**Calculated minimum direct gaps across crystals of space group I-42d**

Here we have 6 crystals of space group I-42d. Their minimum direct gaps were computed with mBJ+SOC, using VASP. The structures used here had already been relaxed with HSE06. The formula alone gives the mean atomic mass, so that column does not depend on the calculations.

```
crystal,mean atomic mass (u),minimum direct gap (eV)
GeO2,34.88,6.8
BeGeN2,27.41,4.8
BeCN2,12.26,5.3
CO2,14.67,10.6
BePbN2,61.06,1.1
SnO2,50.24,4.7
```

The mean atomic mass and the minimum direct gap tend to move in opposite directions: where the mean atomic mass is higher, the minimum direct gap is mostly smaller. The tendency does not hold for GeO2 compared with BeGeN2. Although the mean atomic mass of GeO2 is higher, at 34.88 u against 27.41 u, its minimum direct gap of 6.8 eV is larger than the 4.8 eV of BeGeN2.